Calculated minimum direct gap, Debye temperature, elastic constant C12 and longitudinal speed of sound of crystals of three elements

We calculated the minimum direct gap, Debye temperature, elastic constant C12 and longitudinal speed of sound of 7 crystals of three elements with PBE as implemented in VASP, and the table that follows reports the values obtained.

```
crystal,minimum direct gap (eV),elastic Debye temperature (K),C12 (GPa),longitudinal speed of sound (km/s)
MgPb3Se4 (R-3m),0.51,206,33.2,3.4
Ga3BAs4 (P-43m),0.59,370,48.1,5.2
TiFeTe (half-Heusler),1.44,404,81.8,5.7
YGaN2 (P-4m2),1.66,356,59.9,5.8
ZrCoP (half-Heusler),2.00,473,106.1,6.5
ZnGa2O4 (spinel),2.46,544,136.0,6.8
Ca2OsH6 (Fm-3m),2.67,439,26.9,4.9
```

Of all the crystals listed, Ca2OsH6 shows the largest minimum direct gap (2.67 eV) and MgPb3Se4 the smallest (0.51 eV). A general tendency emerges from the data, in that a higher Debye temperature is usually found in crystals with a larger minimum direct gap. An exception to the trend appears when YGaN2 is compared with Ga3BAs4. The minimum direct gap of YGaN2, 1.66 eV, is larger than that of Ga3BAs4, 0.59 eV, and still its Debye temperature is lower, 356 K against 370 K.